Worked example with films with (001) faces: surface energy and mean nearest-neighbour distance

Here we look at 9 films with (001) faces. For each one, the table gives the surface energy and mean nearest-neighbour distance as calculated with PBEsol using the unnamed code.

```
crystal,crystal structure,film,surface energy (J/m²),mean nearest-neighbour distance (Å)
PaCl4(001),I4_1/amd,5.6 Å,0.1,2.61
YC2(001),I4/mmm,15.4 Å,1.2,1.66
MgF2(001),rutile,13.8 Å,1.0,1.95
ThN(001),rock salt,7.7 Å,1.4,2.50
Fe3Co2(001),I4/mmm,14.1 Å,3.0,2.40
ScAs(001),rock salt,10.8 Å,0.8,2.67
Hf2Ta3(001),C2/m,11.6 Å,2.3,2.76
SrSnO3(001),Pnma,11.4 Å,1.3,2.12
RbReO4(001),I4_1/a,9.7 Å,0.1,1.93
```

A quick scan shows that the mean nearest-neighbour distance ranges from 1.66 Å for YC2(001) up to 2.76 Å for Hf2Ta3(001). It is worth checking whether surface energy and mean nearest-neighbour distance are related. For these crystals, no clear link can be seen.